Maximum shift of a host atom and defect formation energy of point defects in crystals that contain phosphorus

The maximum shift of a host atom and defect formation energy of 10 point defects in crystals that contain phosphorus were calculated with VASP 6.6.1 at the PBEsol level and are collected in the table.

| crystal | crystal structure | defect | max. shift of a host atom (Å) | defect formation energy (eV) |
|---|---|---|---|---|
| GaInP2 | R3m | In-on-P antisite (next to 1 Ga and 3 In), cell of 28 atoms | 0.3 | 3.0 |
| Au2PbP2 | Cmcm | Au vacancy (2-fold site), cell of 29 atoms | 0.2 | 1.1 |
| MgCuP | Pnma | Mg vacancy, cell of 23 atoms | 0.1 | 1.6 |
| K4Na4AsPCl2 | Pm | P interstitial, cell of 25 atoms | 0.9 | 0.7 |
| Al2AsP | R3m | H interstitial, cell of 29 atoms | 0.9 | 1.8 |
| Ga2AsP | R3m | Ga-on-P antisite (site 1 of 2), cell of 32 atoms | 0.1 | 2.1 |
| Ga2In2As3P | R3m | As-on-In antisite (next to 4 As), cell of 32 atoms | 0.0 | 1.5 |
| Al2GaBP3N | Amm2 | B interstitial, cell of 33 atoms | 0.8 | 2.3 |
| Al3InP4 | P-43m | In-on-Al antisite, cell of 32 atoms | 0.1 | 0.8 |
| Al3As2P | P3m1 | P vacancy, +1.2% biaxial strain in the (0001) plane, cell of 23 atoms | 0.5 | 3.8 |

At the top end, the P vacancy in Al3As2P reaches a defect formation energy of 3.8 eV, and at the bottom end the P interstitial in K4Na4AsPCl2 has 0.7 eV. In this table there is no clear relation between maximum shift of a host atom and defect formation energy.

Defect energies refer to neutral defects, with atoms exchanged with the pure elements.